## Computed defect formation energy and density of states near the Fermi level for point defects in crystals that contain molybdenum

Listed below are the defect formation energy and density of states near the Fermi level of 11 point defects in crystals that contain molybdenum, as calculated with PBEsol in VASP 6.6.1.

```
crystal,crystal structure,defect,defect formation energy (eV),DOS within 0.4 eV of the Fermi level (states/eV per atom)
W2MoSi6,Fmmm,"Si-on-W antisite, cell of 27 atoms",4.488,0.23
TaMoN2,P-3m1,"Mo vacancy (site 1 of 2), cell of 31 atoms",1.824,0.33
Ti4MoN5,C2/m,"Ti vacancy (site 2 of 2), cell of 29 atoms",3.074,0.36
W2MoN3,P-6m2,"B interstitial, +2% biaxial strain in the (0001) plane, cell of 25 atoms",1.401,0.39
MoP,WC type,"Mo vacancy, +2.4% biaxial strain in the (0001) plane, cell of 35 atoms",1.001,0.44
Ba3Mo2O7,I4/mmm,"C interstitial, cell of 25 atoms",7.544,0.46
TiAl6Mo,C2/m,"Mo-on-Al antisite (next to 8 Al, 1 Mo and 3 Ti), cell of 24 atoms",1.323,0.46
AlPtMo6,Pm-3,"Mo-on-Pt antisite, cell of 32 atoms",1.107,0.68
PtMo,WC type,"Mo-on-Pt antisite, −1% biaxial strain in the (0001) plane, cell of 36 atoms",0.611,0.80
ZrMo2,I4_1/amd,"Zr vacancy, −0.8% biaxial strain in the (001) plane, cell of 23 atoms",5.177,0.86
TiCo3Rh3Mo,P4mm,"Mo vacancy, cell of 31 atoms",3.581,1.12
```

Sorting the entries by density of states near the Fermi level does not put them in any recognisable order of defect formation energy. A mean density of states near the Fermi level of 0.36 states/eV per atom is found for the 3 crystals that contain nitrogen, and one of 0.63 states/eV per atom for all others. Of all entries, the Mo vacancy in TiCo3Rh3Mo has the highest density of states near the Fermi level (1.12 states/eV per atom) and the Si-on-W antisite in W2MoSi6 the lowest (0.23 states/eV per atom).

All defects are taken as neutral. Their energies refer to exchange of atoms with the pure elements.